Computed with GFN1-xTB (tblite 0.8.0): lattice parameter c and transverse speed of sound for 6 crystals of space group C222_1.

| crystal | c (Å) | transverse speed of sound (km/s) |
|---|---|---|
| In3AsP2 | 6.01 | 2.074 |
| AlGa2As3 | 5.71 | 2.476 |
| AlGaIn3P5 | 5.82 | 2.712 |
| Si2Ge3Sn | 5.82 | 2.747 |
| AlGa2AsP2 | 5.64 | 3.026 |
| Si3GeSnC5 | 4.54 | 4.956 |

Crystals with a larger lattice parameter c mostly have a lower transverse speed of sound. An exception: Si2Ge3Sn has a larger lattice parameter c than AlGa2As3 (5.82 Å, 5.71 Å), and still its transverse speed of sound is higher (2.747 km/s, 2.476 km/s).